Calculated maximum shift of a host atom and gap between filled and empty levels of point defects in crystals that contain sulfur

The maximum shift of a host atom and gap between filled and empty levels given here for 10 point defects in crystals that contain sulfur were calculated, with rev-vdW-DF2 as the method and CP2K as the code.

```
crystal    crystal structure                                                                                         defect  max. shift of a host atom (Å)  gap between filled and empty levels (eV)
W3Se2S4                 P3m1                                                              Se interstitial, cell of 37 atoms                           1.81                                      0.33
W3MoSe6S2                 Cm                                                              Mo interstitial, cell of 25 atoms                           1.04                                      0.00
PtSnS4                  P2/m  S vacancy (next to 2 Pt and 1 Sn), −2.25% biaxial strain in the (001) plane, cell of 23 atoms                           0.23                                      0.32
WMoS4                  P-6m2                                                              Cu interstitial, cell of 25 atoms                           0.18                                      0.00
Mo4Te6SeS                 Pm                                                     Te vacancy (site 4 of 6), cell of 23 atoms                           0.15                                      0.19
WMo3Se5S3               P3m1                                                      S vacancy (site 1 of 3), cell of 35 atoms                           0.10                                      0.08
WMoSe3S                 P3m1                                                     Se vacancy (site 3 of 3), cell of 23 atoms                           0.08                                      0.31
WS2                 P6_3/mmc                                                                    W vacancy, cell of 23 atoms                           0.08                                      0.00
HfSnS4                  P3m1                                                            Sn-on-Hf antisite, cell of 24 atoms                           0.08                                      0.00
W3MoS8                  Pmm2                                               Mo-on-W antisite (site 1 of 3), cell of 24 atoms                           0.01                                      0.88
```

The largest maximum shift of a host atom belongs to the Se interstitial in W3Se2S4, at 1.81 Å. The smallest belongs to the Mo-on-W antisite in W3MoS8, at 0.01 Å. No clear tendency links the gap between filled and empty levels to the maximum shift of a host atom in this table.